The table lists the calculated density of states near the Fermi level, lattice parameter a and density of 6 crystals of space group Cmmm that contain iridium, obtained with HSE06 in the unnamed plane-wave code. Unlike the other columns, the mean atomic mass follows directly from the formula.

| crystal | DOS within 0.2 eV of the Fermi level (states/eV per atom) | mean atomic mass (u) | a (Å) | density (g/cm³) |
|---|---|---|---|---|
| Al3Ir5 | 0.36 | 130.26 | 6.756 | 15.768 |
| IrW | 0.54 | 188.03 | 6.595 | 20.921 |
| IrWO4 | 0.11 | 73.34 | 6.551 | 11.166 |
| IrRuO4 | 0.32 | 59.55 | 6.288 | 9.583 |
| Al7Ir | 0.28 | 47.64 | 5.438 | 5.226 |
| V5Ir | 0.53 | 74.49 | 4.317 | 9.483 |

As a tendency, a higher density is found together with a larger lattice parameter a. One exception is Al3Ir5, whose lattice parameter a (6.756 Å) is larger than that of IrW (6.595 Å) while its density (15.768 g/cm³) is lower than that of IrW (20.921 g/cm³). With almost equal lattice parameter a (6.595 Å vs. 6.551 Å), IrW and IrWO4 still differ clearly in density (20.921 g/cm³ vs. 11.166 g/cm³).